**Table of bulk modulus, volume per atom and estimated Vickers hardness for crystals that contain germanium**

The table lists the bulk modulus, volume per atom and estimated Vickers hardness of 6 crystals that contain germanium, calculated with PET-OMat-S in UPET 0.3.1.

\begin{tabular}{lrrrr}
\hline
crystal & structure & bulk modulus (GPa) & volume per atom (Å³) & estimated Vickers hardness (GPa) \\
\hline
Si14GeC & P3m1 & 88 & 19.3 & 9 \\
Si9Ge & R3m & 84 & 20.7 & 9 \\
Si10GeSn & Cm & 76 & 21.7 & 8 \\
SiGe & Pmma & 72 & 21.9 & 8 \\
Si4Ge3Sn & P-43m & 66 & 23.4 & 7 \\
Si2Ge3Sn & P3m1 & 59 & 24.4 & 6 \\
\hline
\end{tabular}

Without exception, the crystal ranked highest in the volume per atom ranks lowest in the bulk modulus, and so on down the list. The largest volume per atom in the table belongs to Si2Ge3Sn, at 24.4 Å³, and the smallest to Si14GeC, at 19.3 Å³.